# Results for crystals of space group P31m: formation energy and band gap

The table lists formation energy and band gap for 7 crystals of space group P31m, calculated with PBEsol in Quantum ESPRESSO 7.5. The mean atomic mass depends only on the formula of a crystal and is therefore not part of the calculated results.

| crystal | formation energy (eV/atom) | band gap (eV) | mean atomic mass (u) |
|---|---|---|---|
| GaIn5N6 | -0.12 | 0.0 | 61 |
| YSc3Ga3In2Sb9 | -0.32 | 0.0 | 98 |
| Al5GaSb6 | -0.11 | 0.7 | 78 |
| Al5GaAs6 | -0.41 | 1.3 | 55 |
| Mg3Zn2CdTe6 | -0.59 | 1.3 | 90 |
| Al5GaP6 | -0.54 | 1.6 | 33 |
| Al5GaN6 | -1.35 | 3.7 | 24 |

The series Al5GaN6 3.7 eV, Al5GaP6 1.6 eV, Al5GaAs6 1.3 eV, Al5GaSb6 0.7 eV differs in a single element, taken from successive rows of one group, and its band gap drops with every step. There is a general tendency for a larger band gap to go with a lower formation energy. The tendency does not hold for Al5GaSb6 and YSc3Ga3In2Sb9. Although the band gap of Al5GaSb6 is larger (0.7 eV compared with 0.0 eV), its formation energy of -0.11 eV/atom is higher than the -0.32 eV/atom of YSc3Ga3In2Sb9.